**Computed electron affinity and minimum direct gap for films with (111) faces**

Below are 9 films with (111) faces with their electron affinity and minimum direct gap. We computed them with PBE, using GPAW. Geometries were taken from an earlier relaxation with PBEsol.

\begin{tabular}{lrrrr}
\hline
crystal & crystal structure & film & electron affinity (eV) & minimum direct gap (eV) \\
\hline
Mg2OsH6(111) & Fm-3m & 15.3 Å & 1.838 & 3.323 \\
Cs2HfCl6(111) & Fm-3m & 11.9 Å & 2.527 & 4.312 \\
Mg2Ge(111) & – & 11 Å, Mg at the surface & 2.786 & 0.702 \\
Ge(111) & diamond & 19.7 Å, H-capped & 3.837 & 0.349 \\
Ge4H(111) & – & 13 Å, H-capped, H at the surface & 4.031 & 0.383 \\
Mg4Be2Ge3(111) & – & 11 Å, Be at the surface & 4.528 & 0.581 \\
Ge4Br(111) & – & 13 Å, H-capped, Br at the surface & 5.166 & 0.239 \\
Ge4Cl(111) & – & 13 Å, H-capped, Cl at the surface & 5.596 & 0.267 \\
Ge4F(111) & – & 13 Å, H-capped, F at the surface & 6.772 & 0.241 \\
\hline
\end{tabular}

- A larger electron affinity tends to go with a smaller minimum direct gap.
- Compare Mg4Be2Ge3(111) and Ge(111). Mg4Be2Ge3(111) has a larger electron affinity (4.528 eV, against 3.837 eV for Ge(111)), but a larger minimum direct gap (0.581 eV, against 0.349 eV).
- In minimum direct gap, Ge4Br(111) sits at the bottom with 0.239 eV. Cs2HfCl6(111) sits at the top with 4.312 eV.